### Computed density, volume per atom and minimum direct gap for crystals that contain indium

The table below lists the density, volume per atom and minimum direct gap of 11 crystals that contain indium, as calculated with PBEsol in VASP 6.6.1. The mean atomic mass is not a calculated result. It follows directly from the chemical formula.

| crystal | structure | density (g/cm³) | mean atomic mass (u) | volume per atom (Å³) | minimum direct gap (eV) |
|---|---|---|---|---|---|
| InCuSi2O6 | C2/c | 3.82 | 33.1 | 14.4 | 1.4 |
| CsInCl2 | Cmcm | 3.88 | 79.7 | 34.1 | 1.4 |
| Al3In5AsP7 | Cm | 4.15 | 59.2 | 23.7 | 1.2 |
| AlGaIn4P6 | P3m1 | 4.35 | 61.8 | 23.6 | 0.6 |
| Al3InSb2As2 | P-4m2 | 4.47 | 73.6 | 27.3 | 0.8 |
| GaIn2BP4 | Pm | 4.51 | 54.3 | 20.0 | 0.3 |
| NaInTeSe | C2/m | 5.18 | 86.1 | 27.6 | 1.4 |
| Sc2AlInN4 | I4/mmm | 5.47 | 36.0 | 10.9 | 0.8 |
| In2CdSe4 | Aem2 | 5.53 | 94.0 | 28.2 | 0.7 |
| InBN2 | P-4m2 | 6.44 | 38.4 | 9.9 | 0.8 |
| ZrInAu | half-Heusler | 10.12 | 134.3 | 22.0 | 0.5 |

- At 34.1 Å³, the volume per atom of CsInCl2 is the largest in this set. That of InBN2, at 9.9 Å³, is the smallest.
- As a rule, though not without exceptions, the crystals with the larger volume per atom are also those with the higher mean atomic mass.
- The tendency is not followed by CsInCl2 and ZrInAu. Here CsInCl2 has the larger volume per atom, 34.1 Å³ compared with 22.0 Å³, while its mean atomic mass of 79.7 u is lower than the value of 134.3 u for ZrInAu.
- Another case of this kind is found in InCuSi2O6 and InBN2. The volume per atom of InCuSi2O6, 14.4 Å³, is larger than that of InBN2, 9.9 Å³. Nevertheless, the mean atomic mass of InCuSi2O6 (33.1 u) is lower than that of InBN2 (38.4 u).

Whether all of these crystals can be made is not shown by calculations of this kind. Several may exist only on paper.